This table holds 10 point defects in crystals that contain thorium. The maximum shift of a host atom and maximum gap near the Fermi level shown for each were calculated with r2SCAN in the unnamed plane-wave code.

```
crystal    crystal structure                                      defect  max. shift of a host atom (Å)  max. gap near the Fermi level (eV)
ThSO                  P4/nmm                 O vacancy, cell of 23 atoms                          0.048                                 1.2
Th2SeN2               I4/mmm                Se vacancy, cell of 24 atoms                          0.059                                 1.5
ThSeO                 P4/nmm                Se vacancy, cell of 23 atoms                          0.073                                 1.6
ThHf2O6                P-31m           Hf interstitial, cell of 28 atoms                          0.280                                 3.7
ThTi2O6                 C2/c           Th interstitial, cell of 37 atoms                          0.507                                 2.9
ThSiO4              I4_1/amd            O interstitial, cell of 37 atoms                          0.510                                 5.0
ThHfSi2O8              I-4m2  Si vacancy (site 1 of 2), cell of 35 atoms                          0.566                                 3.4
ThNa2F6                P-62m         Th-on-Na antisite, cell of 27 atoms                          0.779                                 6.3
Th2SiGeO8              I-4m2            O interstitial, cell of 49 atoms                          0.971                                 5.0
ThCl4               I4_1/amd                Cl vacancy, cell of 29 atoms                          1.554                                 3.9
```

The largest maximum gap near the Fermi level in the table belongs to the Th-on-Na antisite in ThNa2F6 (6.3 eV), the smallest to the O vacancy in ThSO (1.2 eV). On the whole, maximum shift of a host atom rises with maximum gap near the Fermi level in this table, though not in every case. Not every pair fits. The maximum shift of a host atom of the Th-on-Na antisite in ThNa2F6 is smaller than that of the Cl vacancy in ThCl4 (0.779 Å against 1.554 Å), although the maximum gap near the Fermi level of the Th-on-Na antisite in ThNa2F6 is larger (6.3 eV against 3.9 eV). I split the table into the 3 crystals that contain silicon and the remaining ones. Their mean maximum gaps near the Fermi level are 4.5 eV and 3.0 eV.